# A look at maximum atomic spin moments across crystals of four elements

We calculated maximum atomic spin moments for 12 crystals of four elements with HSE06, using the unnamed code, and put the results in the table below. The geometries come from an earlier relaxation with PBEsol. Just to be clear, the mean atomic mass comes from the formula, not from the calculations.

| crystal | structure | max. spin moment of an atom (μB) | mean atomic mass (u) |
|---|---|---|---|
| Cr4InAuSe8 | F-43m | 2.97 | 82.25 |
| LiVI2F | P2/m | 2.14 | 66.14 |
| ZrVN2Cl | I-4m2 | 1.45 | 41.13 |
| VCoAsO6 | Cc | 2.56 | 31.20 |
| ZnCdNi4O8 | I-4 | 0.88 | 38.61 |
| Mn4Co4CN | P4/mmm | 3.09 | 48.15 |
| Ta4VCr2N7 | C2/m | 2.37 | 69.77 |
| Na2AlNiF7 | Imma | 1.76 | 24.06 |
| Ba2CrHgS4 | P4/mmm | 3.23 | 81.94 |
| Ba2VFeO6 | Pmm2 | 3.90 | 47.74 |
| Mn2FeAuO6 | R3 | 3.90 | 45.87 |
| Sr2TiFeO6 | P4/mmm | 3.41 | 37.49 |

Between maximum atomic spin moment and mean atomic mass there's no clear relation in this table. Take the 3 crystals that contain iron: mean maximum atomic spin moment 3.74 μB. The others: mean maximum atomic spin moment 2.27 μB.